Films with (110) faces: ionisation energy, band gap and electron affinity

For 18 films with (110) faces, the ionisation energy, band gap and electron affinity were calculated with r2SCAN+rVV10. The calculations were run in VASP 6.6.1, and the results are collected in the table. The calculations were done on structures that had previously been relaxed with PBEsol.

| crystal | crystal structure | film | ionisation energy (eV) | band gap (eV) | electron affinity (eV) |
|---|---|---|---|---|---|
| Sn4PbSe5(110) | I4/mmm | 6.0 Å | 4.041 | 0.8 | 3.216 |
| Al3Sb2P(110) | – | 13 Å, P at the surface | 5.139 | 0.8 | 4.302 |
| InAs(110) | – | 9 Å, As at the surface | 5.164 | 1.2 | 4.001 |
| SnSe2(110) | I-42d | 8.2 Å | 6.202 | 1.4 | 4.758 |
| CsCl(110) | rock salt | 7.3 Å | 5.635 | 4.7 | 0.956 |
| In5As2P3(110) | – | 10 Å, As at the surface | 5.170 | 1.1 | 4.033 |
| GaAs(110) | – | 10 Å, As at the surface | 5.218 | 1.0 | 4.208 |
| InP(110) | – | 10 Å, P at the surface | 5.415 | 1.3 | 4.134 |
| InSb(110) | zinc blende | 4.6 Å | 4.977 | 1.3 | 3.698 |
| TiO2(110) | rutile | 13.0 Å | 7.804 | 2.5 | 5.339 |
| In2SbAs(110) | – | 9 Å, Sb at the surface | 4.679 | 0.9 | 3.788 |
| BaTe(110) | – | 10 Å, Ba at the surface | 4.197 | 1.8 | 2.379 |
| Cd2SeS(110) | P4/mmm | 5.5 Å | 5.520 | 1.1 | 4.436 |
| Pb4Se3S(110) | P4/mmm | 9.1 Å | 4.486 | 0.9 | 3.559 |
| SiO2(110) | C222_1 | 13.1 Å | 6.754 | 2.3 | 4.489 |
| HfSiO4(110) | I4_1/amd | 11.6 Å | 8.291 | 5.1 | 3.171 |
| ScPO4(110) | I4_1/amd | 4.7 Å | 8.219 | 4.7 | 3.513 |
| InTe(110) | C2/m | 8.3 Å | 5.387 | 0.6 | 4.761 |

Among the listed crystals, the ionisation energy is highest for HfSiO4(110), at 8.291 eV, and lowest for Sn4PbSe5(110), at 4.041 eV. Crystals with a larger band gap tend to have a higher ionisation energy as well. This does not hold for every pair. BaTe(110) has a larger band gap than InTe(110) (1.8 eV against 0.6 eV), but a lower ionisation energy (4.197 eV against 5.387 eV). Likewise, InSb(110) is found to have a larger band gap than GaAs(110) (1.3 eV and 1.0 eV, respectively), yet an ionisation energy that is lower (4.977 eV and 5.218 eV). A mean ionisation energy of 7.767 eV is found for the 4 crystals that contain oxygen, compared with 5.088 eV for the rest.